Gap between filled and empty levels and maximum atomic spin moment for a set of point defects in crystals that contain germanium

The table below lists the gap between filled and empty levels and maximum atomic spin moment of 10 point defects in crystals that contain germanium. All values were calculated with r2SCAN in VASP. The structures were not relaxed at the level used here. They were relaxed beforehand with PBEsol.

```
crystal,crystal structure,defect,gap between filled and empty levels (eV),max. spin moment of an atom (μB)
HfZn2GeO6,R3,"Zn vacancy (site 2 of 2), cell of 39 atoms",0.0,0.17
Zr2SiGeO8,P-4m2,"Al-doped, cell of 24 atoms",0.0,0.17
SiGe2Sn3N8,Pm,"In-doped, cell of 28 atoms",0.0,0.21
HfGeO4,I4_1/a,"Hf vacancy, cell of 23 atoms",0.0,0.26
GeC3,P-4m2,"C vacancy (next to 2 C), cell of 31 atoms",0.0,0.34
Si2GeN4,Cc,"Ge vacancy, cell of 27 atoms",0.3,0.54
Mg2GeSnO6,R3,"Ge vacancy, cell of 39 atoms",0.0,0.55
SiGe4SnN8,R3m,"Ge vacancy (4-fold site), cell of 27 atoms",0.0,0.60
GeSnO4,Pmn2_1,"Sn vacancy, cell of 23 atoms",0.0,0.65
Si5GeN8,Pm,"Si vacancy (site 5 of 5), cell of 27 atoms",0.0,0.74
```

There is no discernible relation between the gap between filled and empty levels and the maximum atomic spin moment in these data.